## Computed distance to the site's neighbours, change in volume per atom and maximum gap near the Fermi level for a set of point defects in crystals that contain niobium

Here you find 10 point defects in crystals that contain niobium with their distance to the site's neighbours, change in volume per atom and maximum gap near the Fermi level, each calculated with LDA in VASP 6.6.1.

| crystal | crystal structure | defect | mean distance to neighbours (Å) | change in volume (%) | max. gap near the Fermi level (eV) |
|---|---|---|---|---|---|
| NbBO4 | I4_1/amd | Sn-doped, cell of 36 atoms | 2.11 | 1.24 | 2.9 |
| ScNbCo2Sb2 | R3m | Lu-doped, cell of 24 atoms | 2.83 | 0.93 | 0.9 |
| Li2TaNbO6 | R3 | Mo-doped, cell of 40 atoms | 1.93 | -0.33 | 2.5 |
| Li2NbBiO6 | R3 | Ti-doped, cell of 40 atoms | 1.96 | -2.49 | 1.9 |
| TaNbO5 | Pmn2_1 | 5% N | 1.98 | 0.63 | 0.6 |
| Ba2ScNbO6 | Fm-3m | La-doped, cell of 30 atoms | 2.80 | -1.03 | 2.8 |
| KNbO3 | P4mm | 16.7% W, +2.25% biaxial strain in the (001) plane | 1.95 | -0.46 | 1.5 |
| LiNbO3 | R3c | Ta-doped, cell of 40 atoms | 1.98 | 0.06 | 3.5 |
| K2TaNbO6 | P4/mmm | Ti-doped, cell of 40 atoms | 1.97 | -0.64 | 1.5 |
| NaNbO3 | R3c | Cd-doped, cell of 40 atoms | 2.42 | -0.15 | 2.3 |

In this table the distance to the site's neighbours does not follow the maximum gap near the Fermi level in any clear way. If you average the maximum gap near the Fermi level over the 3 crystals that contain lithium, you get 2.6 eV. For the remaining crystals you get 1.8 eV. The maximum gap near the Fermi level ranges from 0.6 eV for TaNbO5 with 5% N up to 3.5 eV for Ta-doped LiNbO3.